# Table of calculated density, mean nearest-neighbour distance, minimum optical phonon frequency and maximum zone-centre phonon frequency without LO shift: crystals that contain silicon

For 17 crystals that contain silicon, the density, mean nearest-neighbour distance, minimum optical phonon frequency and maximum zone-centre phonon frequency without LO shift were calculated with PET-OMAD-S using UPET 0.3.1, and the results are given in the table.

```
crystal            density (g/cm³)  mean nearest-neighbour distance (Å)  min. optical phonon at Γ (cm⁻¹)  max. phonon at Γ, no LO shift (cm⁻¹)
Si2GeO6 (C2)                 3.166                                1.639                           120.00                               1087.11
Si3C5 (P-43m)                3.283                                1.733                           421.75                                910.66
HfSi7C8 (Pm)                 4.441                                1.898                            88.54                                885.03
SiGe2PbN4 (I-4)              6.793                                1.952                          −232.70                                844.37
Si7Ge (P-43m)                2.751                                2.359                           110.04                                494.54
PdPtSi (P-62m)              12.866                                2.436                            53.78                                381.41
VSi2 (P6_222)                4.763                                2.472                           165.42                                422.91
ZrHfPd2Si4 (Pm)              7.803                                2.507                            72.39                                427.22
W4SiGe5 (Imm2)               9.405                                2.512                           −89.42                                350.20
HfPdSiP (P4/nmm)             9.209                                2.586                           −58.62                                298.03
SrSi2 (I4_1/amd)             3.614                                2.599                           119.71                                437.43
ZrTiSi2Ge2 (C2)              5.939                                2.636                           110.16                                366.15
ZrTaSiGe (Pmm2)              9.033                                2.658                            54.01                                369.67
ZrHfSi2 (Pmmn)               7.752                                2.711                          −112.33                                357.95
Zr3HfSi4 (Pmm2)              6.682                                2.721                          −116.46                                362.34
Hf2SiGeTe8 (Pmmm)            6.775                                2.768                           −56.17                                221.00
LaIn3Si2 (P6/mmm)            6.308                                2.941                           −36.76                                265.99
```

Across the table, a higher minimum optical phonon frequency mostly coincides with a lower density. Counter to the trend, PdPtSi shows a density of 12.866 g/cm³, which is higher than the 6.793 g/cm³ found for SiGe2PbN4, even though PdPtSi has the higher minimum optical phonon frequency (53.78 cm⁻¹ against −232.70 cm⁻¹). The highest density in the table is found for PdPtSi (12.866 g/cm³), and the lowest density for Si7Ge (2.751 g/cm³). For the remaining crystals the mean density is 5.765 g/cm³, whereas for the 3 crystals that contain palladium it is 9.959 g/cm³. In the table, negative phonon frequencies denote imaginary frequencies, which indicate that the structure is not stable in this form.